**Table of computed longitudinal speed of sound and bulk modulus for crystals of space group R-3m**

The table below lists the longitudinal speed of sound and bulk modulus of 6 crystals of space group R-3m. All values were calculated with PET-OMat-S in UPET 0.3.1.

<table>
<tr><th>crystal</th><th>longitudinal speed of sound (km/s)</th><th>bulk modulus (GPa)</th></tr>
<tr><td>AlCoAg2</td><td>4.4</td><td>112.2</td></tr>
<tr><td>V2PN</td><td>7.5</td><td>211.4</td></tr>
<tr><td>Zn3In2</td><td>3.0</td><td>40.8</td></tr>
<tr><td>CdSnAs2</td><td>3.6</td><td>62.2</td></tr>
<tr><td>FeNiAs4</td><td>4.9</td><td>126.7</td></tr>
<tr><td>PdPtSi4</td><td>4.9</td><td>138.9</td></tr>
</table>

The bulk modulus ranges from 40.8 GPa for Zn3In2 to 211.4 GPa for V2PN. The table shows a tendency for the bulk modulus to increase along with the longitudinal speed of sound, such that crystals with a higher longitudinal speed of sound mostly have a higher bulk modulus.